Crystals of space group Pm that contain platinum: formation energy and maximum atomic spin moment

The table covers 12 crystals of space group Pm that contain platinum. Its columns give the formation energy and maximum atomic spin moment, as calculated with PBEsol in Quantum ESPRESSO. The mean atomic mass comes from the formula alone, not from the calculations.

| crystal | formation energy (eV/atom) | max. spin moment of an atom (μB) | mean atomic mass (u) |
|---|---|---|---|
| CoPtRu6Si8 | -0.636 | 0.452 | 68 |
| Fe9CoPdPt | 0.009 | 2.795 | 72 |
| NiPt2RuSi4 | -0.683 | 0.169 | 83 |
| Al5CoCuPt2Ir | -0.719 | 0.417 | 84 |
| CoPd4PtSi2Ge | -0.538 | 0.976 | 90 |
| Mn3Fe2Ni4Pt3 | -0.088 | 3.030 | 91 |
| Mn2Fe3Ni4Pt3 | -0.113 | 3.153 | 91 |
| Fe5Ni4Pt3 | -0.128 | 2.855 | 92 |
| Co3Ni3Pt2 | 0.035 | 1.877 | 93 |
| CoPd4PtSiGe2 | -0.453 | 1.006 | 95 |
| CoNi2PdPt | 0.032 | 1.923 | 96 |
| CoPd4PtGe3 | -0.396 | 1.396 | 100 |

Of the crystals in the table, Mn2Fe3Ni4Pt3 has the largest maximum atomic spin moment, at 3.153 μB. NiPt2RuSi4 has the smallest, at 0.169 μB. Most crystals with a higher formation energy also show a larger maximum atomic spin moment.

Co3Ni3Pt2 and Mn2Fe3Ni4Pt3 are an exception. Co3Ni3Pt2 has the higher formation energy (0.035 eV/atom against -0.113 eV/atom). Yet its maximum atomic spin moment is smaller, at 1.877 μB against 3.153 μB. The table holds 4 crystals that contain iron. The mean maximum atomic spin moment is 2.958 μB for these and 1.027 μB for the rest.